The following table lists 11 elemental crystals together with their Fermi velocity and density of states near the Fermi level, values that were obtained from WC+SOC calculations carried out in FLEUR. The crystal structures used in these calculations had previously been relaxed with PBEsol.

| crystal | structure | mean Fermi velocity (×10⁵ m/s) | DOS within 0.2 eV of the Fermi level (states/eV per atom) |
|---|---|---|---|
| Ag | hcp | 13.0 | 0.3 |
| Al | P6_3/mmc | 13.1 | 0.4 |
| Ge | P6_3/mmc | 12.4 | 0.4 |
| Os | hcp | 7.6 | 0.6 |
| Mo | bcc | 8.0 | 0.6 |
| Ru | hcp | 6.5 | 0.8 |
| Tc | hcp | 5.1 | 1.0 |
| Ru | fcc | 6.9 | 1.0 |
| Ta | bcc | 5.9 | 1.4 |
| Nb | bcc | 5.7 | 1.5 |
| Pd | P6_3/mmc | 2.4 | 2.1 |

On the whole, crystals with a higher density of states near the Fermi level tend to have a lower Fermi velocity, although the tendency is not without exceptions. An exception can be seen in Ta compared with Tc, since Ta has a higher density of states near the Fermi level (1.4 states/eV per atom as opposed to 1.0 states/eV per atom) but a higher Fermi velocity (5.9 ×10⁵ m/s as opposed to 5.1 ×10⁵ m/s).